**Crystals that contain silicon: volume per atom and density**

For 10 crystals that contain silicon, the volume per atom and density were calculated with SevenNet-0 using SevenNet, and the results are given below. The column of mean atomic mass is derived from the formula alone and involves no calculation.

\begin{tabular}{lrrrr}
\hline
crystal & structure & mean atomic mass (u) & volume per atom (Å³) & density (g/cm³) \\
\hline
W2MoSi4Ge2 & Fmm2 & 80 & 14.29 & 9.3 \\
NiPdSiGe & Pmm2 & 66 & 13.89 & 7.9 \\
Ni4SiGe3 & Pm & 60 & 13.26 & 7.5 \\
SiGeSnPb & P-4m2 & 107 & 30.65 & 5.8 \\
ZrSi3Ge2C2 & P3m1 & 43 & 15.43 & 4.6 \\
Si2GeSn2 & R3m & 73 & 26.88 & 4.5 \\
SrSi2 & I4\_1/amd & 48 & 23.20 & 3.4 \\
Si3Ge & P3m1 & 39 & 21.28 & 3.1 \\
CaSi2 & CdI2 type & 32 & 21.72 & 2.5 \\
SiO2 & Fddd & 20 & 14.04 & 2.4 \\
\hline
\end{tabular}

Where the density is higher, the mean atomic mass is mostly higher too. The tendency does not hold for NiPdSiGe and SiGeSnPb. Although the density of NiPdSiGe, 7.9 g/cm³, is higher than that of SiGeSnPb, 5.8 g/cm³, its mean atomic mass of 66 u is lower than the 107 u of SiGeSnPb. The lower density of SiGeSnPb compared with NiPdSiGe comes from the room its atoms take up. Its volume per atom is 30.65 Å³ against 13.89 Å³, which more than offsets the heavier atoms of SiGeSnPb, since density is mass over volume per atom.